Table of band gap and effective electron mass for crystals that contain hafnium

Listed below are the band gap and effective electron mass of 13 crystals that contain hafnium, each computed at the PBE+U level with SIESTA. Structural relaxation had been carried out beforehand with PBE, and those structures were used without change. These calculations did not establish whether every crystal listed can be synthesised. Some are known only as hypothetical structures.

| crystal | structure | band gap (eV) | electron mass (mₑ) |
|---|---|---|---|
| HfSiO4 | C2 | 5.1 | 0.67 |
| HfO2 | P4_2/nmc | 4.6 | 0.86 |
| ZrHfGe2O8 | I-4m2 | 4.0 | 0.50 |
| ZrHfTi2O8 | Pm | 3.6 | 1.03 |
| Sr2CaHf2O7 | I4mm | 3.5 | 0.51 |
| Mg2HfTiO6 | P4mm | 2.9 | 0.48 |
| Sr2HfTiO6 | P4mm | 2.9 | 0.71 |
| HfTiPb2O6 | Pmm2 | 2.4 | 0.32 |
| HfTi2Pb3O9 | P4mm | 2.2 | 1.02 |
| HfSnPb2O6 | Pmm2 | 2.0 | 0.42 |
| HfTi2GeO8 | Imm2 | 1.7 | 0.80 |
| HfGeSn2O8 | Imm2 | 1.3 | 0.24 |
| HfTiPb2Se6 | Pmm2 | 0.6 | 0.86 |

The data gave no indication that the band gap and the effective electron mass were related. With 1.03 mₑ, ZrHfTi2O8 showed the largest effective electron mass of all entries. At the other end, the effective electron mass of HfGeSn2O8 was 0.24 mₑ.